Sheets that contain selenium: calculated band gap and electron affinity

Covered here: 10 sheets that contain selenium, each with its band gap and electron affinity as calculated by r2SCAN in VASP.

| crystal | band gap (eV) | electron affinity (eV) |
|---|---|---|
| AlGa3In4Se2S6 | 2.4 | 4.00 |
| ZrSe2 | 0.9 | 5.12 |
| Zr2Hf2Te3Se4S | 0.3 | 4.98 |
| Zr2TeSeS2 | 0.3 | 5.31 |
| VReSe4 | 1.1 | 4.29 |
| PbAsSe | 1.0 | 5.01 |
| Sc6Te4Se4S | 0.8 | 4.95 |
| HfSe3 | 0.8 | 4.75 |
| NbReSe4 | 1.2 | 4.32 |
| Nb2WSe6 | 0.2 | 5.41 |

AlGa3In4Se2S6 has the largest band gap in the table, at 2.4 eV, and Nb2WSe6 the smallest, at 0.2 eV. As a rule, though not always, the entries with a larger band gap show a smaller electron affinity. PbAsSe and HfSe3 run against this tendency: PbAsSe has the larger band gap of the two (1.0 eV against 0.8 eV), yet its electron affinity is larger (5.01 eV against 4.75 eV). Crystals that contain tellurium, 3 in all, reach a mean band gap of 0.5 eV. The remaining ones come to 1.1 eV.